# Calculated mean nearest-neighbour distance and maximum zone-centre phonon frequency without LO shift of crystals that contain manganese

This table gives mean nearest-neighbour distance and maximum zone-centre phonon frequency without LO shift for 12 crystals that contain manganese. Calculations done in SevenNet 0.13.0 at the SevenNet-0 level. Mean atomic mass is not a calculated result. It follows from the formula.

| crystal | structure | mean nearest-neighbour distance (Å) | mean atomic mass (u) | max. phonon at Γ, no LO shift (cm⁻¹) |
|---|---|---|---|---|
| MnZnSb2O7 | C2 | 1.957 | 43.3 | 810.39 |
| MnPtO2 | R-3m | 2.021 | 70.5 | 569.68 |
| NbMnC | Pnc2 | 2.031 | 53.3 | 693.29 |
| Mn6PtRuN2 | P4/mmm | 2.077 | 65.4 | 485.45 |
| TiMnCo4Si2 | P4/nmm | 2.441 | 49.3 | 343.09 |
| MnAl4Ni | I4/mmm | 2.466 | 36.9 | 332.31 |
| Mn3Ga2Fe3 | Amm2 | 2.473 | 59.0 | 254.72 |
| MnAl4CoNi4 | P4mm | 2.476 | 45.7 | 325.54 |
| Mn2Ni3Pt3 | P4mm | 2.535 | 108.9 | 244.82 |
| La2MnCoSi2 | P-4m2 | 2.590 | 74.6 | 363.93 |
| MnCdSe2 | I-42d | 2.593 | 81.3 | 210.23 |
| ZrMn2 | cubic Laves | 2.630 | 67.0 | 252.02 |

As maximum zone-centre phonon frequency without LO shift goes up, mean nearest-neighbour distance mostly goes down. A few rows do not fit. La2MnCoSi2 is an exception with respect to Mn3Ga2Fe3. Its maximum zone-centre phonon frequency without LO shift is higher (363.93 cm⁻¹ against 254.72 cm⁻¹), but its mean nearest-neighbour distance is larger (2.590 Å against 2.473 Å). MnZnSb2O7 has the highest maximum zone-centre phonon frequency without LO shift in the table, 810.39 cm⁻¹. MnCdSe2 has the lowest, 210.23 cm⁻¹.